VASP calculations with PBE gave the minimum direct gap, effective electron mass and formation energy of the 12 crystals of space group P3m1 set out in the table. Mean atomic masses are worked out from the formulae alone and are not part of the computed results.

| crystal | minimum direct gap (eV) | electron mass (mₑ) | mean atomic mass (u) | formation energy (eV/atom) |
|---|---|---|---|---|
| Si3SnO8 | 3.06 | 0.76 | 27.58 | -2.3428 |
| La5AlO9 | 2.63 | 0.89 | 57.70 | -3.1560 |
| MgPbS2 | 1.78 | 0.50 | 73.91 | -0.8470 |
| ZnPb2S3 | 1.60 | 0.56 | 95.99 | -0.4652 |
| MgZn2Se3 | 1.39 | 0.12 | 65.33 | -0.8763 |
| TiCdSbN | 0.80 | 0.46 | 74.01 | -0.0516 |
| MgZn2SnO4 | 0.70 | 0.52 | 42.22 | -1.5815 |
| SnC | 0.68 | 0.07 | 65.36 | 0.7510 |
| Cd5PbTe5Se | 0.50 | 0.26 | 123.85 | -0.4263 |
| Zn2TeSe | 0.44 | 0.08 | 84.33 | -0.5540 |
| Sc3In3B2N8 | 0.40 | 0.19 | 38.31 | -0.3961 |
| Al2GaIn3N6 | 0.35 | 0.09 | 46.02 | -0.3916 |

There is a general tendency in the table for a larger minimum direct gap to go with a larger effective electron mass, although it does not hold for every pair. It does not hold for SnC against Sc3In3B2N8: minimum direct gap 0.68 eV against 0.40 eV, but effective electron mass 0.07 mₑ against 0.19 mₑ, so the effective electron mass of SnC is smaller. MgZn2Se3 and MgZn2SnO4 also break the pattern. Although MgZn2Se3 has a larger minimum direct gap than MgZn2SnO4 (1.39 eV and 0.70 eV respectively), its effective electron mass is smaller: 0.12 mₑ, compared with 0.52 mₑ. Of the crystals listed, Si3SnO8 has the largest minimum direct gap, at 3.06 eV, whilst Al2GaIn3N6 has the smallest, at 0.35 eV.